Calculated electron affinity, ionisation energy and band gap for films that contain indium

Below are electron affinity, ionisation energy and band gap of 8 films that contain indium. We calculated them with the unnamed plane-wave code at the HSE06 level. We did not relax the structures again here. They had already been relaxed with PBE.

| crystal | crystal structure | film | electron affinity (eV) | ionisation energy (eV) | band gap (eV) |
|---|---|---|---|---|---|
| YScInN3(11-20) | P3m1 | 10.1 Å | 2.3 | 4.157 | 1.9 |
| Y3In2N5(11-20) | R-3m | 6.9 Å | 2.7 | 4.081 | 1.4 |
| Y2Sc2InN5(100) | C2/m | 14.4 Å | 2.9 | 3.113 | 0.2 |
| In2WO6(001) | P4_2/mnm | 19.3 Å | 2.9 | 5.599 | 2.7 |
| In2AsP(11-20) | R3m | 8.6 Å | 3.8 | 5.458 | 1.6 |
| GaIn4As5(010) | Imm2 | 10.8 Å | 4.1 | 5.244 | 1.2 |
| GaIn3N4(010) | Cm | 8.7 Å | 4.5 | 5.930 | 1.4 |
| InN(10-10) | wurtzite | 15.5 Å | 4.9 | 5.633 | 0.8 |

Of all entries, GaIn3N4(010) has the highest ionisation energy, 5.930 eV. Y2Sc2InN5(100) has the lowest one, 3.113 eV. Where the ionisation energy is higher, the electron affinity is usually larger too. An example against the trend: YScInN3(11-20) has an ionisation energy of 4.157 eV, Y2Sc2InN5(100) one of 3.113 eV. The electron affinity of YScInN3(11-20) is 2.3 eV, which is smaller than 2.9 eV for Y2Sc2InN5(100). The 3 crystals that contain yttrium have a mean ionisation energy of 3.784 eV. The others average 5.573 eV. The ionisation energy of In2WO6(001) (5.599 eV) is close to that of InN(10-10) (5.633 eV). The electron affinity, however, is 2.9 eV for In2WO6(001) and 4.9 eV for InN(10-10).